Here you find 10 crystals that contain silver. For each of them, the density and density of states near the Fermi level were calculated with r2SCAN in the unnamed code, and the table shows the results.

```
crystal	structure	density (g/cm³)	DOS within 0.2 eV of the Fermi level (states/eV per atom)
In2AgAu2	P-3m1	11.451	0.251
AgSn	P-3m1	8.378	0.426
NiCuAg2Sn4	C2/m	8.310	0.337
Ca2AgAuSb4	P-4m2	7.143	0.503
Zr3Ag3Hg2	Pmm2	10.252	0.549
ZnAgN	P6_3/mmc	7.672	0.098
CuAg3Sn4	P-3m1	8.149	0.367
CuAg	WC type	9.760	0.295
AgMo	P2_1/m	10.276	0.492
AgBiO3	R-3	8.232	0.650
```

The density does not follow the density of states near the Fermi level in any clear way here. The density ranges from 7.143 g/cm³ for Ca2AgAuSb4 to 11.451 g/cm³ for In2AgAu2.